Table of Debye temperatures for crystals that contain lanthanum

For 8 crystals that contain lanthanum, the Debye temperatures given here were calculated with PW91, using SIESTA. The mean atomic mass is included for comparison. It follows from the formula and was not calculated.

| crystal | structure | elastic Debye temperature (K) | mean atomic mass (u) |
|---|---|---|---|
| LaAg | CsCl type | 131 | 123 |
| LaZnPt2 | P4/mmm | 183 | 149 |
| LiLaAg2 | P4/mmm | 195 | 90 |
| LaGa2 | P6/mmm | 322 | 93 |
| LaP | rock salt | 325 | 85 |
| LaH2 | fluorite | 344 | 47 |
| LaO | rock salt | 384 | 77 |
| LaN | rock salt | 405 | 76 |

As a rule, though with some exceptions, the crystals with the higher Debye temperatures have the lower mean atomic masses. Not every pair follows the pattern. For LaZnPt2 and LaAg, the Debye temperatures are 183 K and 131 K, so LaZnPt2 has the higher Debye temperature, yet the mean atomic masses are 149 u and 123 u, and the mean atomic mass of LaZnPt2 is the higher one. At 405 K, the Debye temperature of LaN is the highest listed here. The lowest value, 131 K, is that of LaAg.